I used SIESTA 5.4.2 with PBE to calculate the density, mean nearest-neighbour distance and formation energy of 10 crystals of space group R-3m. The table collects the results. The mean atomic mass in the table is not a calculated result. It follows from the formula.

| crystal | density (g/cm³) | mean nearest-neighbour distance (Å) | mean atomic mass (u) | formation energy (eV/atom) |
|---|---|---|---|---|
| MgAl | 2.2 | 2.9999 | 26 | 0.0160 |
| Ti2Al3 | 3.5 | 2.8137 | 35 | -0.1126 |
| SrGaCu2 | 5.5 | 2.6469 | 71 | -0.2512 |
| Zn2PBr | 5.2 | 2.5907 | 60 | -0.4165 |
| Na4AsF | 2.4 | 2.5611 | 31 | -1.0725 |
| YInN2 | 6.9 | 2.4093 | 58 | -0.9112 |
| YIn4N5 | 7.6 | 2.3847 | 62 | -0.2644 |
| Hf4MoN5 | 12.7 | 2.2467 | 88 | -1.5790 |
| Ti4VC5 | 5.0 | 2.1439 | 30 | -0.8541 |
| K2ZrAl2O6 | 3.0 | 1.9583 | 29 | -2.5714 |

Where the formation energy is higher, the mean nearest-neighbour distance tends to be larger too. One deviation concerns YIn4N5 and Na4AsF: with -0.2644 eV/atom against -1.0725 eV/atom, YIn4N5 has the higher formation energy, yet its mean nearest-neighbour distance, 2.3847 Å, is smaller than the 2.5611 Å of Na4AsF. Of the crystals listed, MgAl has the largest mean nearest-neighbour distance (2.9999 Å) and K2ZrAl2O6 the smallest mean nearest-neighbour distance (1.9583 Å).